For 6 crystals that contain yttrium, the energy of the first bright exciton, refractive index at 589 nm with excitons and exciton binding energy come from calculations with HSE06+BSE in VASP 6.6.1. The table collects them. Before these calculations, the structures had been relaxed with HSE06. Unlike the other columns, the mean atomic mass was not calculated. It is taken from the formula.

| crystal | structure | first bright exciton (eV) | refractive index at 589 nm, with excitons | mean atomic mass (u) | binding energy of the lowest direct exciton (eV) |
|---|---|---|---|---|---|
| YTaO4 | P2/c | 5.500 | 2.18 | 55.6 | 1.130 |
| YCuO2 | P6_3/mmc | 3.481 | 2.35 | 46.1 | 1.075 |
| Y2O3 | R-3c | 5.477 | 2.00 | 45.2 | 0.751 |
| YAsO3 | R3m | 4.869 | 1.97 | 42.4 | 0.913 |
| YVO4 | I4_1/a | 3.856 | 2.25 | 34.0 | 1.048 |
| YVO4 | I4_1/amd | 4.043 | 2.10 | 34.0 | 1.065 |

The refractive index at 589 nm with excitons and the exciton binding energy tend to rise together. A higher refractive index at 589 nm with excitons usually comes with a larger exciton binding energy. Compare YCuO2 with YTaO4. The refractive index at 589 nm with excitons is 2.35 for YCuO2 and 2.18 for YTaO4. The exciton binding energy is 1.075 eV for YCuO2 and 1.130 eV for YTaO4, so it is smaller for the crystal with the higher refractive index at 589 nm with excitons.